The table summarizes SevenNet-0 results from SevenNet 0.13.0 for the volume per atom and density of 17 crystals that contain oxygen. The mean atomic mass is not a calculated result but follows directly from the chemical formula.

```
crystal              volume per atom (Å³)  mean atomic mass (u)  density (g/cm³)
Li2O (antifluorite)                   8.4                    10              2.0
MgTiB2O6 (R-3)                        9.4                    19              3.4
HfSiO4 (R-3m)                         9.5                    45              7.9
RuO2 (rutile)                        10.8                    44              6.8
HfTiO4 (Pmmm)                        11.7                    48              6.8
GaPN2O (Cm)                          12.3                    29              3.9
MgCo3O4 (Cm)                         12.3                    33              4.5
LaVO3 (Pnma)                         12.7                    48              6.2
ZrTiCd2O6 (R3)                       13.0                    46              5.9
La2YAlO6 (C2/m)                      13.4                    49              6.1
KLaZrSnO6 (I4/mmm)                   14.2                    48              5.7
ZrTiPb2O6 (P4mm)                     14.4                    65              7.5
Ba2SrSn3O9 (P4/mmm)                  14.4                    57              6.6
LaInO3 (Pnma)                        14.5                    60              6.9
Na2FeO3 (Cmc2_1)                     14.7                    25              2.8
Sr3CdO4 (Pm-3m)                      16.6                    55              5.5
CdSnO2 (P2_1/m)                      17.3                    66              6.3
```

Among these crystals, CdSnO2 has the largest volume per atom at 17.3 Å³, while Li2O has the smallest at 8.4 Å³. There is a general trend for the mean atomic mass to be higher where the volume per atom is larger. Na2FeO3 does not fit this tendency: its volume per atom is larger than that of HfTiO4 (14.7 Å³ against 11.7 Å³), yet its mean atomic mass is lower (25 u against 48 u). The volume per atom of LaInO3, 14.5 Å³, is close to that of Na2FeO3, 14.7 Å³. Their mean atomic mass values, however, are clearly apart (60 u for LaInO3 and 25 u for Na2FeO3).